Listed below are 9 point defects in crystals that contain tungsten with their distance to the site's neighbours and change in volume per atom, all calculated in MACE 0.3.16 with MACE-MPA-0.

```
crystal,crystal structure,defect,mean distance to neighbours (Å),change in volume (%)
W3MoSi8,P2/m,"Mn-doped, cell of 24 atoms",2.56,-1.5
WMoSi2Ge2,P4mm,"Cr-doped, cell of 24 atoms",2.64,-0.9
Zr3WMo2N6,R3,16.7% Hf,2.25,-0.3
PtRhW6,P4/mmm,"Au-doped, cell of 32 atoms",2.84,0.3
W,bcc,"Hf-doped, cell of 32 atoms",2.79,1.0
WO3,P4/ncc,"Hf-doped, cell of 32 atoms",2.05,1.1
W2Mo3N5,P-6m2,12.5% Hf,2.23,1.2
CrWMo2N4,P-3m1,"In-doped, cell of 32 atoms",2.24,2.6
W3Mo,Cmmm,16.7% Zr,2.86,4.1
```

W3Mo with 16.7% Zr has the largest distance to the site's neighbours in the table (2.86 Å). The smallest belongs to Hf-doped WO3 (2.05 Å). No clear link between the change in volume per atom and the distance to the site's neighbours appears in these data. Averaged over the 3 crystals that contain nitrogen, the distance to the site's neighbours is 2.24 Å, against 2.62 Å for the rest.